The table below lists the calculated maximum atomic spin moment and density of states near the Fermi level of 6 point defects in crystals that contain niobium. All values were obtained with PBE in CP2K 2026.2. Before these calculations, the structures were relaxed with a different method, PBE+D3(BJ).

| crystal | crystal structure | defect | max. spin moment of an atom (μB) | DOS within 0.4 eV of the Fermi level (states/eV per atom) |
|---|---|---|---|---|
| NbVW2S8 | Pmm2 | S vacancy (site 4 of 4), cell of 23 atoms | 0.000 | 0.232 |
| NbMoS4 | P-6m2 | Cr-doped, cell of 24 atoms | 0.000 | 0.326 |
| NbWS4 | P-6m2 | V-doped, cell of 24 atoms | 0.000 | 0.370 |
| NbSbS4 | P-6m2 | Ti-doped, cell of 24 atoms | 0.467 | 0.539 |
| NbVSe4 | P-6m2 | Nb vacancy, cell of 23 atoms | 1.072 | 0.506 |
| TaNbTe2Se2 | P-6m2 | V-doped, cell of 24 atoms | 1.725 | 0.679 |

Read row by row, the table suggests that the maximum atomic spin moment mostly follows the density of states near the Fermi level upward. One departure from the rule concerns Ti-doped NbSbS4 and the Nb vacancy in NbVSe4. Although Ti-doped NbSbS4 has the higher density of states near the Fermi level (0.539 states/eV per atom, compared with 0.506 states/eV per atom), its maximum atomic spin moment of 0.467 μB is smaller than the 1.072 μB of the Nb vacancy in NbVSe4.